Listed below are the net spin moment per atom, density of states near the Fermi level and degree of spin polarisation near the Fermi level of 13 crystals that contain manganese, each computed at the LDA level with FLEUR. Prior to these calculations, the structures were relaxed with PBE.

\begin{tabular}{lrrr}
\hline
crystal & net moment per atom (μB) & DOS within 0.2 eV of the Fermi level (states/eV per atom) & degree of spin polarisation (\%) \\
\hline
Ca2NbMnO6 (P4/mmm) & 0.34 & 0.175 & 27.2 \\
Mn2Al2GaGe (P4mm) & 0.62 & 0.318 & 1.5 \\
MnAl2Ni (P4/mmm) & 0.51 & 0.490 & 29.5 \\
Mn2AlB2 (Cmmm) & 0.04 & 0.743 & 5.7 \\
Mn2CoSi (F-43m) & 0.74 & 0.823 & 91.8 \\
MnFeNi6 (P4/mmm) & 1.19 & 0.860 & 26.9 \\
Mn2FeSi (Heusler) & 0.54 & 0.929 & 3.1 \\
Mn3CoTe4 (P-3m1) & 1.46 & 1.098 & 33.2 \\
Mn3Sn (P6\_3/mmc) & 1.16 & 1.281 & 41.5 \\
MnCoNi6 (P4/mmm) & 1.08 & 1.313 & 57.3 \\
MnFe2 (Cmmm) & 1.65 & 1.330 & 45.1 \\
MnNi6Pt (P4/mmm) & 0.80 & 1.698 & 31.9 \\
Mn3Fe3Pt2 (P-4m2) & 1.91 & 1.872 & 8.0 \\
\hline
\end{tabular}

Crystals with a higher density of states near the Fermi level generally had a larger net spin moment per atom, although the trend was not strict. The trend was broken by MnNi6Pt and Mn3CoTe4: although the density of states near the Fermi level was higher for MnNi6Pt (1.698 states/eV per atom) than for Mn3CoTe4 (1.098 states/eV per atom), the net spin moment per atom of MnNi6Pt was smaller, at 0.80 μB against 1.46 μB. Of the crystals in the table, Mn3Fe3Pt2 had the largest net spin moment per atom (1.91 μB) and Mn2AlB2 the smallest net spin moment per atom (0.04 μB). A mean net spin moment per atom of 0.39 μB was found for the 3 crystals that contain aluminium, against 1.09 μB for the others.